The 9 selenium vacancies in the table below were treated with rev-vdW-DF2 in VASP, and their calculated defect formation energy, outward shift of the neighbours, maximum shift of a host atom and gap between filled and empty levels are listed.

| crystal | crystal structure | defect | defect formation energy (eV) | mean outward shift of neighbours (Å) | max. shift of a host atom (Å) | gap between filled and empty levels (eV) |
|---|---|---|---|---|---|---|
| WSeS | P-6m2 | Se vacancy, cell of 23 atoms | 2.7 | -0.1 | 0.10 | 0.72 |
| W2Se3S | Pmn2_1 | Se vacancy (site 2 of 3), cell of 23 atoms | 2.9 | -0.1 | 0.14 | 0.63 |
| WMoTe2Se2 | P3m1 | Se vacancy (next to 3 W), cell of 23 atoms | 3.4 | -0.1 | 0.14 | 0.39 |
| Mo4Se7S | P3m1 | Se vacancy (site 1 of 7), cell of 35 atoms | 2.9 | 0.0 | 0.05 | 0.33 |
| MoSeS | P6_3mc | Se vacancy, cell of 23 atoms | 2.8 | 0.0 | 0.05 | 0.19 |
| Bi3TeSe2 | P3m1 | Se vacancy (site 3 of 4), cell of 35 atoms | 2.1 | -0.1 | 0.21 | 0.13 |
| GeSb2Te2Se2 | R3m | Se vacancy (next to 3 Sb), cell of 27 atoms | 1.5 | -0.1 | 0.15 | 0.07 |
| WMoTeSe3 | P3m1 | Se vacancy (site 5 of 6), cell of 35 atoms | 3.3 | -0.1 | 0.08 | 0.04 |
| Mo2Te3Se | P3m1 | Se vacancy, cell of 23 atoms | 3.4 | 0.0 | 0.04 | 0.00 |

Broadly speaking, the maximum shift of a host atom and the outward shift of the neighbours move in opposite directions: where the former is larger, the latter is usually smaller.

Only neutral defects are considered, and atoms are taken from or returned to the pure elements.